The following values are calculated, not measured: density and volume per atom for 9 crystals of two elements, obtained with PBE in VASP. Note that the mean atomic mass column comes from the chemical formula, not from the calculations.

| crystal | structure | density (g/cm³) | mean atomic mass (u) | volume per atom (Å³) |
|---|---|---|---|---|
| GaH6 | Im-3m | 3.30 | 10.82 | 5.4 |
| BaS | P2_1/m | 3.45 | 84.70 | 40.8 |
| InP | Cmcm | 5.37 | 72.90 | 22.5 |
| WF3 | P4mm | 5.57 | 60.21 | 18.0 |
| WS2 | P-1 | 6.54 | 82.65 | 21.0 |
| Pr4Hg | Im-3m | 6.55 | 152.85 | 38.8 |
| Pb8H | P-3m1 | 10.56 | 184.29 | 29.0 |
| PtMo2 | P6_3/mmc | 12.18 | 128.99 | 17.6 |
| Hf3C | Cu3Au type | 13.39 | 136.87 | 17.0 |

On the whole, the mean atomic mass follows the density: where the density is higher, the mean atomic mass is usually higher too. One departure from the trend: WF3 has a higher density than BaS (5.57 g/cm³ versus 3.45 g/cm³), while its mean atomic mass is lower (60.21 u versus 84.70 u).

Although its atoms are heavier, BaS is the less dense of the two. The reason is its larger volume per atom, 40.8 Å³ compared with 18.0 Å³ for WF3, since density is mean atomic mass over volume per atom. WS2 and Pr4Hg are practically equal in density (6.54 g/cm³, 6.55 g/cm³) yet differ clearly in mean atomic mass (82.65 u, 152.85 u). The density ranges from 3.30 g/cm³ for GaH6 to 13.39 g/cm³ for Hf3C.